With PET-OMAD-S in UPET, the shear modulus, longitudinal speed of sound, density and formation energy were calculated for 17 crystals that contain tin, and the table collects the results.

| crystal | structure | shear modulus (GPa) | longitudinal speed of sound (km/s) | density (g/cm³) | formation energy (eV/atom) |
|---|---|---|---|---|---|
| PdPtSnSb | P3m1 | 39 | 3.916 | 11.191 | -0.511 |
| LuHgSn | half-Heusler | 5 | 2.589 | 10.534 | -0.383 |
| Cu5AuSn4Bi2 | Cm | 30 | 3.526 | 9.821 | -0.031 |
| ZrPdSn | half-Heusler | 51 | 4.771 | 8.382 | -0.834 |
| InCuSn | P4mm | 5 | 2.799 | 8.066 | 0.098 |
| SnPb4TeSe4 | R3m | 23 | 3.120 | 7.978 | -0.479 |
| GeSn3Pb3 | Cm | 14 | 2.774 | 7.011 | 0.160 |
| Ge2SnPb | P3m1 | 19 | 3.266 | 6.497 | 0.161 |
| Cd4Si2GeSnN8 | P1 | 69 | 6.180 | 6.473 | -0.317 |
| GeSn2Te2Se | P-3m1 | 24 | 3.512 | 6.460 | -0.276 |
| GeSn2Te3Se | Cm | 18 | 3.076 | 6.337 | -0.194 |
| GeSn2Te2Se2 | C2/m | 16 | 3.255 | 6.262 | -0.224 |
| GeSn2Se4 | C2/m | 20 | 3.470 | 5.894 | -0.320 |
| SiGeSnN4 | Cc | 72 | 7.117 | 5.479 | -0.277 |
| Si4GeSn3 | Pm-3m | 29 | 4.532 | 5.429 | 0.288 |
| Si5Sn3 | P-4m2 | 32 | 5.064 | 4.125 | 0.136 |
| Cs4SnPbCl12 | P4/mmm | 6 | 2.170 | 3.799 | -1.492 |

Of the crystals listed, SiGeSnN4 has the highest longitudinal speed of sound, at 7.117 km/s, and Cs4SnPbCl12 the lowest longitudinal speed of sound, at 2.170 km/s. As a tendency, crystals whose longitudinal speed of sound is higher also have a higher shear modulus. A counterexample is Ge2SnPb, whose longitudinal speed of sound of 3.266 km/s is higher than the 3.120 km/s of SnPb4TeSe4, while its shear modulus, 19 GPa, is lower than the 23 GPa found for SnPb4TeSe4. For the 4 crystals that contain silicon, the longitudinal speed of sound averages 5.723 km/s. The remaining crystals average 3.250 km/s.